Table of Poisson's ratio and volume per atom, crystals of space group Pm-3m

Calculations with PET-OMat-S in UPET were carried out for 17 crystals of space group Pm-3m. The table gives the resulting Poisson's ratio and volume per atom.

| crystal | Poisson's ratio | volume per atom (Å³) |
|---|---|---|
| S | 0.380 | 17.231 |
| HfCo3C | 0.374 | 11.232 |
| Sn3PbSe4 | 0.293 | 28.409 |
| Sc3TiN4 | 0.182 | 10.963 |
| Sc3GeSn | 0.254 | 25.349 |
| TiCo3C | 0.363 | 10.582 |
| Al4Sb3As | 0.428 | 22.634 |
| Ni3AgN | 0.347 | 11.145 |
| Sr3AsBr3 | 0.221 | 35.624 |
| Sr4TeSe3 | 0.233 | 33.097 |
| MnPd2Sb | 0.416 | 17.233 |
| TlMo3N | 0.298 | 14.756 |
| Mn4N | 0.240 | 10.522 |
| Sn | 0.354 | 29.429 |
| ScHfCo2 | 0.293 | 15.579 |
| La4BiSb3 | 0.276 | 35.583 |
| MgZn3O4 | 0.304 | 10.086 |

The highest Poisson's ratio in the table belongs to Al4Sb3As, at 0.428. The lowest belongs to Sc3TiN4, at 0.182. Within this set, the Poisson's ratio shows no evident dependence on the volume per atom.

With values of 10.963 Å³ and 11.145 Å³, Sc3TiN4 and Ni3AgN hardly differ in volume per atom. Their Poisson's ratio, however, is 0.182 and 0.347 respectively. The mean Poisson's ratio is 0.243 among the 3 crystals that contain scandium and 0.323 among those that do not.